Below are 9 crystals that contain selenium. Their band gaps were calculated with HSE06+D3(BJ). The program was VASP. Structure relaxation was done separately, with PBE+D3(BJ). The mean atomic mass was not calculated. It is taken from the formula.

```
crystal                mean atomic mass (u)  band gap (eV)
SrLi4Se2F2 (P4/mmm)                    34.6          2.460
AlGaIn2Se2S2 (Pm)                      68.6          1.839
Rb4SrSe2F2 (P4/mmm)                    69.5          1.995
Sn3Se2S4 (C2/m)                        71.4          1.513
SnSeS (P2_1/m)                         76.6          1.298
Ga3InSe4 (Pm)                          80.0          1.386
AlGa2In9Te3Se9 (P31m)                  95.6          0.878
InSe (C2/m)                            96.9          1.199
Sb4Te3Se2S (P1)                       106.0          0.345
```

The band gap and the mean atomic mass tend to move in opposite directions. There may be exceptions. Not every pair follows the trend. For Rb4SrSe2F2, the band gap is 1.995 eV and the mean atomic mass is 69.5 u. For AlGaIn2Se2S2, they are 1.839 eV and 68.6 u. So Rb4SrSe2F2 has the larger band gap but the higher mean atomic mass. No crystal in the table has a band gap above that of SrLi4Se2F2, which is 2.460 eV. No crystal has one below that of Sb4Te3Se2S, which is 0.345 eV.